### Computed minimum direct gaps for crystals that contain tin

Using revPBE in FLEUR MaX-R8.1, we computed the minimum direct gaps of 11 crystals that contain tin. The table summarizes what came out. The structures used here were first relaxed with PBE. The tabulated values were then calculated on those fixed structures. The mean atomic mass follows from the formula, so it does not depend on the method used. Whether all of these crystals can be made is not something these calculations show, and a few exist only on paper.

```json
[
  {"crystal": "Li2SnF6 (P-31m)", "minimum direct gap (eV)": 5.234, "mean atomic mass (u)": 27.4},
  {"crystal": "Ca2ZrSnO6 (P4/mmm)", "minimum direct gap (eV)": 2.978, "mean atomic mass (u)": 38.6},
  {"crystal": "MgSnN2 (P-4m2)", "minimum direct gap (eV)": 0.811, "mean atomic mass (u)": 42.8},
  {"crystal": "Sr2ZrSnO6 (P4/mmm)", "minimum direct gap (eV)": 2.791, "mean atomic mass (u)": 48.1},
  {"crystal": "TaAlSn2O6 (P4/mmm)", "minimum direct gap (eV)": 1.312, "mean atomic mass (u)": 54.1},
  {"crystal": "Ba2ZrSnO6 (P4/mmm)", "minimum direct gap (eV)": 2.386, "mean atomic mass (u)": 58.1},
  {"crystal": "TaInSn2O6 (P4/mmm)", "minimum direct gap (eV)": 1.843, "mean atomic mass (u)": 62.9},
  {"crystal": "BaSn2PbO6 (P4/mmm)", "minimum direct gap (eV)": 1.518, "mean atomic mass (u)": 67.8},
  {"crystal": "ZrSnPb2O6 (P4/mmm)", "minimum direct gap (eV)": 2.427, "mean atomic mass (u)": 72.0},
  {"crystal": "Ge2Sn2Te3Se (Cm)", "minimum direct gap (eV)": 0.484, "mean atomic mass (u)": 105.6},
  {"crystal": "Cs2SnI6 (Fm-3m)", "minimum direct gap (eV)": 0.346, "mean atomic mass (u)": 127.3}
]
```

Sorting by minimum direct gap and by mean atomic mass gives broadly opposite orders, since crystals with a larger minimum direct gap tend to have a lower mean atomic mass. A counterexample: ZrSnPb2O6 (minimum direct gap 2.427 eV, mean atomic mass 72.0 u) and MgSnN2 (minimum direct gap 0.811 eV, mean atomic mass 42.8 u). The minimum direct gap of ZrSnPb2O6 is larger, yet its mean atomic mass is higher. The minimum direct gap spans a range from 0.346 eV for Cs2SnI6 up to 5.234 eV for Li2SnF6.